This data set holds 9 crystals that contain tungsten with their volume per atom and Fermi velocity, all calculated with r2SCAN using VASP.

| crystal | volume per atom (Å³) | mean Fermi velocity (×10⁵ m/s) |
|---|---|---|
| TiAl2W (Pmmm) | 15.48 | 4.571 |
| PtRuW2 (Pmm2) | 15.02 | 4.411 |
| HfWSi (I4mm) | 16.65 | 4.484 |
| NbPtIrW (Pmm2) | 15.55 | 4.593 |
| HfWC2 (R-3m) | 11.25 | 6.419 |
| TiTaW2 (Cmm2) | 16.60 | 3.542 |
| W2SiGe (Cmmm) | 14.94 | 6.887 |
| VWC2 (P-6m2) | 11.36 | 4.923 |
| NbWC2 (P4/mmm) | 10.87 | 8.177 |

The volume per atom was largest for HfWSi and smallest for NbWC2, with values of 16.65 Å³ and 10.87 Å³. Where the Fermi velocity was higher, the volume per atom was mostly smaller. NbPtIrW and PtRuW2 did not fit this. The Fermi velocity of NbPtIrW was higher (4.593 ×10⁵ m/s against 4.411 ×10⁵ m/s), but its volume per atom, 15.55 Å³, was larger than the 15.02 Å³ of PtRuW2. Averaged over the 3 crystals that contain carbon, the volume per atom was 11.16 Å³. For the remaining crystals the mean was 15.71 Å³.